Values of elastic constant C11, shear modulus and volume per atom are given for 11 crystals of space group P3m1 that contain nitrogen. They were obtained from PET-OMat-S calculations run in UPET.

```
crystal     C11 (GPa)  shear modulus (GPa)  volume per atom (Å³)
CrMoCN         471.31                  196                  9.38
Zr2Ta3CrN6     390.12                  139                 11.16
Al5Ga5C6N2     299.21                   98                 11.96
ScAl2InN4      255.27                   75                 12.93
HfTa2CrN4      262.34                   49                 12.98
CdGeN2         157.77                   46                 14.03
NiSnN2         233.20                   35                 13.06
GaIn2AsN2      127.89                   34                 18.33
CrFeCN         275.05                   28                  9.52
Al3SbPN         88.14                   25                 19.40
CdGeBiN         80.25                   12                 24.27
```

The volume per atom ranges from 9.38 Å³ for CrMoCN to 24.27 Å³ for CdGeBiN. A larger volume per atom mostly goes with a lower elastic constant C11 in these crystals. An exception is Zr2Ta3CrN6: its volume per atom is larger than that of CrFeCN (11.16 Å³ against 9.52 Å³), yet its elastic constant C11 is higher (390.12 GPa against 275.05 GPa).